This table contains calculated band gaps for 9 crystals that contain barium. Method: GLLB-SC. Program: GPAW. The crystal structures were relaxed beforehand with r2SCAN. The mean atomic mass derives from the composition alone and was not part of the calculations.

```
crystal     structure  mean atomic mass (u)  band gap (eV)
BaMg2Sb2        P-3m1                 85.89           1.82
BaZrS3           Pnma                 64.95           1.98
Ba4SnPb3S8         P1                 96.63           2.56
Ba4Sn3PbS8         P1                 85.57           2.92
Ba2BiSbO6       Fm-3m                 70.14           3.19
Ba2HfTiO6        P4mm                 59.70           4.77
BaH2             Pnma                 46.45           5.73
BaCN2            R-3m                 44.34           6.18
Ba2ZrHfO6       Fm-3m                 64.04           6.35
```

Across the table, the band gap ranges from 1.82 eV for BaMg2Sb2 to 6.35 eV for Ba2ZrHfO6. Crystals with a higher mean atomic mass tend to have a smaller band gap. An exception is Ba4Sn3PbS8: its mean atomic mass is higher than that of BaZrS3 (85.57 u against 64.95 u), but its band gap is larger (2.92 eV against 1.98 eV). Ba2ZrHfO6 and BaH2 also depart from the tendency. Ba2ZrHfO6 has the higher mean atomic mass (64.04 u vs. 46.45 u) but the larger band gap (6.35 eV vs. 5.73 eV). Although BaZrS3 and Ba2ZrHfO6 are close in mean atomic mass, at 64.95 u and 64.04 u, they differ clearly in band gap, at 1.98 eV and 6.35 eV. The 3 crystals that contain sulfur have a mean band gap of 2.49 eV, the remaining ones a mean of 4.67 eV.